Crystals of three elements: volume per atom and density

Below are the volume per atom and density of 18 crystals of three elements. The values are results of vdW-DF-cx calculations carried out with SIESTA 5.4.2. The mean atomic mass depends only on the formula and is therefore not a calculated result.

| crystal | structure | mean atomic mass (u) | volume per atom (Å³) | density (g/cm³) |
|---|---|---|---|---|
| MgSiN2 | Pna2_1 | 20.1 | 10.9 | 3.064 |
| KLiS | P4/nmm | 26.0 | 21.6 | 2.002 |
| LiNbO3 | P4mm | 29.6 | 12.5 | 3.930 |
| ZrVO4 | P-4m2 | 34.4 | 10.2 | 5.590 |
| Si3Ge2C | Cm | 40.3 | 17.6 | 3.807 |
| TiSn3O8 | I-42m | 44.3 | 11.3 | 6.503 |
| TiWO5 | I4mm | 44.5 | 17.5 | 4.226 |
| WMoO6 | Amm2 | 47.0 | 12.5 | 6.255 |
| Cr3GaO | Pm-3m | 48.3 | 11.0 | 7.321 |
| LaGaO3 | R-3c | 51.3 | 11.9 | 7.154 |
| Zn5SeS4 | R3m | 53.4 | 20.1 | 4.419 |
| SrMgGe | half-Heusler | 61.5 | 28.7 | 3.558 |
| Mn2SbCl | P4mm | 66.8 | 21.8 | 5.083 |
| BiBrO | P4/nmm | 101.6 | 20.5 | 8.251 |
| WSnSe4 | P2/m | 103.1 | 24.1 | 7.115 |
| PbIF | P4/nmm | 117.7 | 26.1 | 7.498 |
| NbRhPb | half-Heusler | 134.3 | 20.3 | 10.966 |
| ZnHg4Te5 | Imm2 | 150.6 | 32.8 | 7.612 |

Of all crystals in the table, NbRhPb has the highest density, at 10.966 g/cm³. KLiS has the lowest, at 2.002 g/cm³. For most crystals in the table, a higher mean atomic mass corresponds to a higher density.

SrMgGe has a higher mean atomic mass than ZrVO4 (61.5 u against 34.4 u), but its density is lower (3.558 g/cm³ against 5.590 g/cm³). Each atom in SrMgGe takes up 28.7 Å³, compared with 10.2 Å³ in ZrVO4. This is why SrMgGe has the lower density despite its heavier atoms. Zn5SeS4 and TiSn3O8 also deviate from the trend: Zn5SeS4 has the higher mean atomic mass (53.4 u against 44.3 u), but its density is lower (4.419 g/cm³ against 6.503 g/cm³). Zn5SeS4 is the less dense of the two even though its atoms are heavier. The reason is that they take up more room: the volume per atom is 20.1 Å³ for Zn5SeS4 against 11.3 Å³ for TiSn3O8.